Table of crystals of two elements with Poisson's ratio, bulk modulus, minimum optical phonon frequency and longitudinal speed of sound

Below are 8 crystals of two elements. Their Poisson's ratio, bulk modulus, minimum optical phonon frequency and longitudinal speed of sound were calculated with MACE-MPA-0. The program was MACE 0.3.16.

```
crystal         Poisson's ratio  bulk modulus (GPa)  min. optical phonon at Γ (cm⁻¹)  longitudinal speed of sound (km/s)
In4Au (Ccce)             0.4226               42.33                             32.3                                 2.5
CuSn4 (Ccce)             0.4094               48.98                             23.9                                 2.9
Nb2Ni (I4/mcm)           0.3861              194.96                            109.8                                 5.5
Sn3N4 (P6_3/m)           0.3697              128.40                            -47.7                                 5.6
ZnO (wurtzite)           0.3613              131.24                             92.9                                 5.8
TiGa (P4/mmm)            0.2558              122.24                            163.0                                 5.9
Ta6C5 (C2/m)             0.2589              299.81                            103.1                                 6.0
Ni2O3 (R-3c)             0.3516              210.35                            154.6                                 7.1
```

TiGa has the highest minimum optical phonon frequency, with 163.0 cm⁻¹. Sn3N4 has the lowest, with -47.7 cm⁻¹. The Poisson's ratio and the minimum optical phonon frequency tend to move in opposite directions. There may be exceptions. Not every pair follows the trend. For In4Au, the Poisson's ratio is 0.4226 and the minimum optical phonon frequency is 32.3 cm⁻¹. For Sn3N4, they are 0.3697 and -47.7 cm⁻¹. So In4Au has the higher Poisson's ratio but the higher minimum optical phonon frequency. Check the phonon table for negative frequencies. Each one stands for an imaginary frequency. Their presence means that this form of the structure is not stable.